**Density of states near the Fermi level and work function for a set of films that contain aluminium**

Here we list density of states near the Fermi level and work function for 13 films that contain aluminium. The calculations used PBE and were run in VASP. Before these calculations, all structures had been relaxed with PBEsol.

| crystal | crystal structure | film | DOS within 0.2 eV of the Fermi level (states/eV per atom) | work function (eV) |
|---|---|---|---|---|
| Mg2Al10Cd3(100) | – | 7 Å, Mg at the surface | 0.421 | 3.64 |
| SrAl4(100) | I4/mmm | 8.8 Å | 0.429 | 3.75 |
| AlMoB(001) | Cmcm | 9.3 Å | 0.437 | 4.33 |
| Al3NiRu(100) | I4mm | 10.7 Å | 0.465 | 4.09 |
| Zr2AlC(10-10) | P6_3/mmc | 14.2 Å | 0.523 | 3.71 |
| Al2NiCuPt(11-20) | P3m1 | 8.1 Å | 0.532 | 4.65 |
| MnAlGe(100) | P4/nmm | 9.6 Å | 0.547 | 4.55 |
| Al3Co2(100) | C2/m | 11.1 Å | 0.586 | 4.06 |
| ZrAl3(100) | I4/mmm | 6.0 Å | 0.691 | 4.30 |
| AlGaCo2(110) | – | 8 Å, Al at the surface | 0.727 | 4.84 |
| Al2CoRu(110) | P4/mmm | 10.3 Å | 0.791 | 4.79 |
| AlMo3(010) | Immm | 8.8 Å | 0.854 | 4.73 |
| AlFe(110) | – | 8 Å, Al at the surface | 0.922 | 4.55 |

Crystals with a larger work function mostly have a higher density of states near the Fermi level as well. There are exceptions. AlMoB(001) is an exception. Its work function is larger than that of Al3Co2(100) (4.33 eV against 4.06 eV). Yet its density of states near the Fermi level is lower: 0.437 states/eV per atom against 0.586 states/eV per atom. Among these crystals, the work function of AlGaCo2(110) is largest, at 4.84 eV. The work function of Mg2Al10Cd3(100) is smallest, at 3.64 eV.